## Films that contain palladium: mean nearest-neighbour distance and surface energy

The mean nearest-neighbour distance and surface energy of 7 films that contain palladium were obtained from r2SCAN+rVV10 calculations run in the unnamed plane-wave code, and the results are tabulated here.

```
crystal        crystal structure    film  mean nearest-neighbour distance (Å)  surface energy (J/m²)
PdS2(010)                   Pbca   8.4 Å                               2.1483                  0.851
NiPdSi2(100)              Pmn2_1   5.1 Å                               2.2762                  1.811
NiPdSiGe(001)             P2_1/m  12.0 Å                               2.3382                  1.622
GaNiPdAs(010)             Pmn2_1  11.3 Å                               2.3954                  1.607
Cu4Pd(010)                  I4/m   5.5 Å                               2.5046                  2.026
PdRu3(111)            Cu3Au type  13.1 Å                               2.6205                  2.613
AuPdSn8(010)                C222  11.5 Å                               2.7713                  0.582
```

The mean nearest-neighbour distance ranged from 2.1483 Å for PdS2(010) to 2.7713 Å for AuPdSn8(010). No clear relation between the mean nearest-neighbour distance and the surface energy was seen in this table.